This table contains 15 crystals that contain cadmium and their density, volume per atom and lattice thermal conductivity at 300 K, each calculated with PBEsol in the unnamed code.

| crystal | density (g/cm³) | volume per atom (Å³) | lattice thermal conductivity at 300 K (W/(m K)) |
|---|---|---|---|
| Cd5Te2Se2S (R3m) | 5.629 | 29.71 | 3.73 |
| Zn3CdSeS3 (P3m1) | 4.715 | 21.29 | 10.53 |
| Zn2CdS3 (Imm2) | 4.499 | 20.88 | 14.04 |
| Cd5Te2Se3 (R3m) | 5.747 | 30.46 | 4.02 |
| MgCd2Te3 (Imm2) | 5.161 | 33.88 | 4.53 |
| Mg2Cd3Te5 (R3m) | 5.023 | 33.85 | 4.57 |
| CdPb3Te2Se2 (R3m) | 8.170 | 29.14 | 0.83 |
| HgCdTe2 (Pmc2_1) | 6.862 | 34.37 | 1.55 |
| Cd2HgTe3 (P3m1) | 6.524 | 34.28 | 2.28 |
| Cd4TeS3 (P-43m) | 5.202 | 26.87 | 5.48 |
| CdGeP2 (I-42d) | 4.636 | 22.12 | 13.90 |
| In2CdO4 (spinel) | 6.947 | 13.87 | 15.21 |
| Cd3Hg2Te5 (R3m) | 6.664 | 34.30 | 2.07 |
| Zn3CdSe4 (Pmm2) | 5.474 | 23.68 | 7.71 |
| CdSiP2 (I-42d) | 4.020 | 20.91 | 12.51 |

In2CdO4 shows the highest lattice thermal conductivity at 300 K, 15.21 W/(m K), while CdPb3Te2Se2 shows the lowest lattice thermal conductivity at 300 K, 0.83 W/(m K). Where the lattice thermal conductivity at 300 K is higher, the volume per atom is usually smaller. The tendency does not hold for MgCd2Te3 and CdPb3Te2Se2. Although MgCd2Te3 has the higher lattice thermal conductivity at 300 K, 4.53 W/(m K) compared with 0.83 W/(m K), its volume per atom of 33.88 Å³ is larger than the 29.14 Å³ of CdPb3Te2Se2.